Calculated density of states near the Fermi level and Fermi velocity for crystals that contain tellurium

The table lists density of states near the Fermi level and Fermi velocity for 7 crystals that contain tellurium, calculated at the optB88-vdW level with Quantum ESPRESSO 7.5. All crystal structures are those relaxed with PBE+D3(BJ) before the present runs. The formula alone fixes the mean atomic mass, so this column is not a computed result.

\begin{tabular}{lrrrr}
\hline
crystal & structure & DOS within 0.2 eV of the Fermi level (states/eV per atom) & mean Fermi velocity (×10⁵ m/s) & mean atomic mass (u) \\
\hline
PdTe2 & CdI2 type & 0.48 & 6.81 & 120.5 \\
RhTe2 & CdI2 type & 0.55 & 6.54 & 119.4 \\
IrTe2 & CdI2 type & 0.58 & 5.94 & 149.1 \\
HfTeSe & P3m1 & 0.21 & 4.10 & 128.4 \\
HfTe2 & CdI2 type & 0.29 & 4.99 & 144.6 \\
TiTe2 & CdI2 type & 0.46 & 4.51 & 101.0 \\
ZrTe2 & CdI2 type & 0.33 & 5.24 & 115.5 \\
\hline
\end{tabular}

A higher density of states near the Fermi level generally goes with a higher Fermi velocity across these crystals. IrTe2 and PdTe2 go against this tendency: IrTe2 has the higher density of states near the Fermi level (0.58 states/eV per atom against 0.48 states/eV per atom), yet its Fermi velocity is lower (5.94 ×10⁵ m/s against 6.81 ×10⁵ m/s). The series TiTe2 0.46 states/eV per atom, ZrTe2 0.33 states/eV per atom, HfTe2 0.29 states/eV per atom replaces one element by the next in its group, and the density of states near the Fermi level decreases each time. The density of states near the Fermi level of IrTe2, 0.58 states/eV per atom, is the highest density of states near the Fermi level listed, while that of HfTeSe, 0.21 states/eV per atom, is the lowest density of states near the Fermi level.